# Crystals that contain tellurium: degree of spin polarisation near the Fermi level and net spin moment per atom

The table lists the degree of spin polarisation near the Fermi level and net spin moment per atom of 7 crystals that contain tellurium, calculated with rSCAN in GPAW 26.7.0. Structural relaxation had been carried out beforehand with rev-vdW-DF2.

<table>
<tr><th>crystal</th><th>structure</th><th>degree of spin polarisation (%)</th><th>net moment per atom (μB)</th></tr>
<tr><td>ReSnTe2S2</td><td>P-6m2</td><td>29</td><td>0.106</td></tr>
<tr><td>FeTe</td><td>P4/nmm</td><td>30</td><td>1.222</td></tr>
<tr><td>FeTe</td><td>NiAs type</td><td>43</td><td>1.165</td></tr>
<tr><td>FeTe</td><td>rock salt</td><td>80</td><td>1.633</td></tr>
<tr><td>ReMoTe4</td><td>P-6m2</td><td>80</td><td>0.164</td></tr>
<tr><td>ReWTe4</td><td>P-6m2</td><td>82</td><td>0.162</td></tr>
<tr><td>V2Ge2Te5</td><td>P-3m1</td><td>93</td><td>0.465</td></tr>
</table>

- The largest net spin moment per atom belongs to FeTe (rock salt) (1.633 μB) and the smallest to ReSnTe2S2 (0.106 μB).
- The degree of spin polarisation near the Fermi level and the net spin moment per atom appear unrelated for these crystals.
- The mean net spin moment per atom is 1.340 μB over the 3 crystals that contain iron and 0.224 μB over the remainder.